Crystals of four elements compared by volume per atom, maximum zone-centre phonon frequency without LO shift and minimum optical phonon frequency

Below are 12 crystals of four elements with their volume per atom, maximum zone-centre phonon frequency without LO shift and minimum optical phonon frequency. The values come from MACE-MPA-0 calculations in MACE 0.3.16.

```
crystal     structure  volume per atom (Å³)  max. phonon at Γ, no LO shift (cm⁻¹)  min. optical phonon at Γ (cm⁻¹)
Li2Nb2ZnO7     I4/mmm                 12.35                                   767                          -165.61
BaMgSn2O6      P4/mmm                 13.75                                   762                          -221.82
Sr2HfRuO6        I4/m                 13.27                                   730                           -35.95
ZrWGe2O8         Cmm2                 11.23                                   720                            87.91
LiScNb2O6      P4/mmm                 12.68                                   711                          -289.50
Au6SbAsO8         P23                 15.53                                   668                          -131.77
Sr2CuTeO6       Fm-3m                 13.01                                   656                          -133.34
Ba2TiPbO6        Pmm2                 15.09                                   644                          -231.77
ScTaGeO         P-6m2                 14.37                                   424                            41.67
CeCo2SiGe        I4mm                 15.80                                   339                           114.06
ZnCdTeSe         P3m1                 29.89                                   182                            41.12
LaZnAgAs2        P3m1                 23.01                                   177                            62.02
```

The volume per atom tends to fall as the maximum zone-centre phonon frequency without LO shift rises. The tendency does not hold for BaMgSn2O6 and LiScNb2O6. Although BaMgSn2O6 has the higher maximum zone-centre phonon frequency without LO shift of the two (762 cm⁻¹, 711 cm⁻¹), its volume per atom of 13.75 Å³ is larger than the 12.68 Å³ of LiScNb2O6. Au6SbAsO8 and ScTaGeO are a further exception. Au6SbAsO8 has the higher maximum zone-centre phonon frequency without LO shift (668 cm⁻¹ against 424 cm⁻¹), yet its volume per atom of 15.53 Å³ is larger than that of ScTaGeO, which is 14.37 Å³. The volume per atom ranges from 11.23 Å³ for ZrWGe2O8 to 29.89 Å³ for ZnCdTeSe. The 9 crystals that contain oxygen have a mean volume per atom of 13.48 Å³. The others average 22.90 Å³.

Where a phonon frequency is listed as negative, the frequency is in fact imaginary. It follows that the structure cannot be stable in this form.